# Calculated bulk modulus, elastic constant C44, longitudinal speed of sound and maximum zone-centre phonon frequency without LO shift across crystals that contain tantalum

The table lists the bulk modulus, elastic constant C44, longitudinal speed of sound and maximum zone-centre phonon frequency without LO shift of 15 crystals that contain tantalum, which we calculate with PET-MAD-S 1.6 in UPET.

\begin{tabular}{lrrrr}
\hline
crystal & bulk modulus (GPa) & C44 (GPa) & longitudinal speed of sound (km/s) & max. phonon at Γ, no LO shift (cm⁻¹) \\
\hline
TaNbN2 (P-3m1) & 261 & 183.5 & 6.6 & 667.54 \\
Ta2Nb5VN8 (P3m1) & 226 & 28.5 & 5.9 & 677.92 \\
Hf2Ta3C5 (I4/mmm) & 242 & 106.7 & 5.7 & 607.93 \\
TaW2N3 (R32) & 312 & 127.1 & 5.7 & 513.53 \\
Ta3WC4 (R-3m) & 278 & 214.1 & 5.7 & 646.53 \\
TaAlRu2 (P4/mmm) & 204 & 98.0 & 5.6 & 352.73 \\
Ta4CN2 (I4/mmm) & 245 & 76.1 & 5.1 & 593.95 \\
Ta2AlC (R-3m) & 158 & 106.0 & 5.0 & 639.63 \\
TiTaAlRh (P4mm) & 162 & 83.2 & 5.0 & 323.72 \\
TaVSi (P3m1) & 166 & 79.5 & 4.8 & 395.11 \\
TaNbGe2 (P4/mmm) & 148 & 16.5 & 4.7 & 262.14 \\
TaCu5 (P6\_322) & 162 & 40.8 & 4.7 & 235.34 \\
TaNb7 (I4/mmm) & 108 & 9.2 & 3.7 & 189.84 \\
Ta3Nb2 (I4/mmm) & 122 & 26.9 & 3.4 & 167.27 \\
Hf6Ta (I4/mmm) & 85 & 66.9 & 3.1 & 152.80 \\
\hline
\end{tabular}

The longitudinal speed of sound ranges from 3.1 km/s for Hf6Ta to 6.6 km/s for TaNbN2. Where the maximum zone-centre phonon frequency without LO shift is higher, the longitudinal speed of sound is usually higher too. Ta2AlC and TaW2N3 run against this tendency: Ta2AlC has the higher maximum zone-centre phonon frequency without LO shift of the two (639.63 cm⁻¹ against 513.53 cm⁻¹), yet its longitudinal speed of sound, 5.0 km/s, is lower than that of TaW2N3, 5.7 km/s.